Point defects in crystals that contain silicon: maximum shift of a host atom and outward shift of the neighbours

This table records the maximum shift of a host atom and outward shift of the neighbours obtained for 16 point defects in crystals that contain silicon. All values were calculated with PBEsol in VASP.

```
crystal,crystal structure,defect,max. shift of a host atom (Å),mean outward shift of neighbours (Å)
Si2GeSnC2,P3m1,"Sn-on-C antisite (next to 3 Si and 1 Sn), cell of 24 atoms",0.380,0.358
NbSi2C3,P3m1,"Si vacancy (site 1 of 2), cell of 23 atoms",0.249,0.228
Mg4SiGeO8,P3m1,"Si-on-Mg antisite (site 1 of 2), cell of 28 atoms",0.315,0.117
Cd3Os4Si3,C2/m,"Cd-on-Os antisite (next to 5 Cd, 4 Os and 4 Si), cell of 30 atoms",0.172,0.057
TiCoNiSi6,P3m1,"Ni-on-Co antisite, cell of 36 atoms",0.030,0.025
PtIrSi2,P2_1/m,"Pt-on-Ir antisite, cell of 32 atoms",0.057,0.016
W4MoSi10,Immm,"Mo-on-W antisite (site 1 of 2), cell of 30 atoms",0.004,-0.003
Ta2CoNiSi2,R3m,"Co-on-Ni antisite, cell of 24 atoms",0.023,-0.016
Ti3NbSi4,Pmmm,"Si vacancy (site 1 of 2), +1% biaxial strain in the (001) plane, cell of 31 atoms",0.098,-0.026
TiCoSi,P-62m,"Co-on-Ti antisite, cell of 27 atoms",0.134,-0.036
WMoSi4,C2/m,"Mo vacancy, cell of 35 atoms",0.079,-0.044
FeCo2Si,Heusler,"Co vacancy, cell of 31 atoms",0.141,-0.099
Si2Ge3SnN8,Pm,"N vacancy (site 2 of 8), cell of 27 atoms",0.536,-0.104
SiGeS2O2,C2,"Si-on-Ge antisite (next to 4 O), cell of 24 atoms",0.220,-0.124
Be2SiGeAs4,I-4,"Si vacancy, cell of 39 atoms",0.230,-0.225
Si9Ge,R3m,"Ge vacancy, cell of 39 atoms",0.509,-0.321
```

Of all entries, the outward shift of the neighbours of the Sn-on-C antisite in Si2GeSnC2 was largest (0.358 Å), and that of the Ge vacancy in Si9Ge was smallest (-0.321 Å). Comparing maximum shift of a host atom with outward shift of the neighbours for these crystals gave no clear tendency in either direction.